The band gap, maximum zone-centre phonon frequency without LO shift, static permittivity and effective electron mass of crystals that contain sulfur

This section treats 13 crystals that contain sulfur. The table gives their band gap, maximum zone-centre phonon frequency without LO shift, static permittivity and effective electron mass, each computed with PBEsol in VASP.

| crystal | band gap (eV) | max. phonon at Γ, no LO shift (cm⁻¹) | static relative permittivity | electron mass (mₑ) |
|---|---|---|---|---|
| CaSO4 (I4_1/a) | 6.091 | 1092.22 | 11 | 1.142 |
| Cs2CdS2O6 (R-3m) | 3.285 | 913.39 | 8 | 0.574 |
| LaSO (Cmce) | 1.374 | 502.20 | 16 | 0.632 |
| Ba2S3 (I4_1md) | 1.493 | 478.42 | 14 | 0.642 |
| ZnAlGaS4 (I-4) | 2.848 | 445.97 | 9 | 0.254 |
| Mg2ZnCdS4 (R-3m) | 1.233 | 372.80 | 26 | 0.278 |
| ScCuSeS (Pmm2) | 1.110 | 357.92 | 12 | 0.964 |
| Sc2AlGaS6 (R3) | 1.460 | 355.05 | 24 | 1.058 |
| Mg3Te2S (P3m1) | 1.601 | 354.46 | 8 | 0.217 |
| Mg2CdSeS2 (Cmc2_1) | 2.282 | 343.41 | 8 | 0.208 |
| Zn4SeS3 (P3m1) | 1.556 | 335.94 | 9 | 0.150 |
| Mg3TeSeS (Imm2) | 1.857 | 328.25 | 8 | 0.213 |
| Zn2SeS (P-4m2) | 1.545 | 286.23 | 10 | 0.129 |

On the whole, the static permittivity falls as the band gap rises, although the trend admits exceptions. One exception concerns CaSO4 and Mg3Te2S: CaSO4 has the larger band gap, 6.091 eV compared with 1.601 eV, but its static permittivity, 11, is higher than the 8 of Mg3Te2S. Likewise, Sc2AlGaS6 reaches a larger band gap than ScCuSeS (1.460 eV versus 1.110 eV) and still has a higher static permittivity, with 24 against 12.

Measured band gaps usually exceed those that PBEsol gives.